For 7 crystals of space group P-3m1, the elastic constant C44, elastic constant C12 and Debye temperature were obtained from SevenNet-0 calculations in SevenNet and are collected in the following table. It should be kept in mind that such calculations give no indication of whether every one of these crystals can be synthesized. Some are known only on paper.

| crystal | C44 (GPa) | C12 (GPa) | elastic Debye temperature (K) |
|---|---|---|---|
| AlMo4P2C | 49.5 | 171.99 | 363.62 |
| ScGaAu2S4 | 9.5 | 21.17 | 211.61 |
| ScGaAu2O4 | 17.5 | 94.96 | 289.40 |
| SnPb2S3 | 33.7 | 32.31 | 201.43 |
| ScGaAu2Se4 | 2.5 | 26.08 | 145.85 |
| Hf2SeN2 | 49.7 | 147.09 | 309.35 |
| Ba3HfTi2O9 | 93.7 | 97.95 | 524.95 |

In most cases, the Debye temperature is higher where the elastic constant C44 is higher. Contrary to this tendency, SnPb2S3 has a higher elastic constant C44 than ScGaAu2S4 (33.7 GPa against 9.5 GPa), while its Debye temperature is lower (201.43 K against 211.61 K). For the 3 crystals that contain gallium, the Debye temperature averages 215.62 K, against 349.84 K for all other entries. Of all entries, Ba3HfTi2O9 shows the highest Debye temperature (524.95 K) and ScGaAu2Se4 the lowest (145.85 K).